Table of maximum zone-centre phonon frequency without LO shift and lattice parameter c for crystals of space group P3m1 that contain hydrogen

Calculations with PBE in SIESTA gave the maximum zone-centre phonon frequency without LO shift and lattice parameter c of 7 crystals of space group P3m1 that contain hydrogen, which are collected in the table below.

```
crystal  max. phonon at Γ, no LO shift (cm⁻¹)  c (Å)
SrGaSiH                               1060.89  5.015
BaAlSiH                               1260.40  5.216
BaGaSnH                               1104.78  5.409
GaSnPbH                               1216.43  5.037
CaGaSnH                               1221.80  4.980
SrGaSnH                               1135.15  5.195
SrGaGeH                               1079.17  5.033
```

No clear relation between the lattice parameter c and the maximum zone-centre phonon frequency without LO shift was apparent in this table. Of the crystals in the table, BaGaSnH had the largest lattice parameter c, at 5.409 Å, and CaGaSnH the smallest, at 4.980 Å. Each step down the group in the series CaGaSnH 4.980 Å, SrGaSnH 5.195 Å, BaGaSnH 5.409 Å brought an increase in the lattice parameter c.